**Calculated degree of spin polarisation near the Fermi level, maximum atomic spin moment and mean nearest-neighbour distance for crystals that contain nickel**

The table lists the degree of spin polarisation near the Fermi level, maximum atomic spin moment and mean nearest-neighbour distance of 8 crystals that contain nickel, calculated with PBE in VASP.

| crystal | structure | degree of spin polarisation (%) | max. spin moment of an atom (μB) | mean nearest-neighbour distance (Å) |
|---|---|---|---|---|
| Fe2Ni3Pd2Ru | Pmm2 | 11.45 | 3.050 | 2.5343 |
| Al2CoNi | Cmcm | 11.93 | 0.319 | 2.4682 |
| MnNiBi2 | P-3m1 | 31.16 | 3.670 | 2.7410 |
| MnGaNiAg | P4mm | 31.73 | 3.238 | 2.5749 |
| CoNi2Pt3Si3 | P3m1 | 46.75 | 1.874 | 2.3906 |
| Fe6NiPt | P4/mmm | 63.87 | 2.790 | 2.5078 |
| Ni2Pt | C2/m | 71.89 | 0.731 | 2.5139 |
| FeNi5 | P-3m1 | 74.63 | 2.521 | 2.4900 |

MnNiBi2 tops the table in mean nearest-neighbour distance with 2.7410 Å, while CoNi2Pt3Si3 is at the bottom with 2.3906 Å. Mean nearest-neighbour distance and maximum atomic spin moment mostly rise together: a larger mean nearest-neighbour distance usually means a larger maximum atomic spin moment.

Not all crystals follow this. Ni2Pt has a larger mean nearest-neighbour distance than FeNi5 (2.5139 Å against 2.4900 Å) but a smaller maximum atomic spin moment (0.731 μB against 2.521 μB). The mean nearest-neighbour distance of Fe6NiPt and of Ni2Pt is almost equal, 2.5078 Å and 2.5139 Å, yet the maximum atomic spin moment differs clearly, 2.790 μB against 0.731 μB.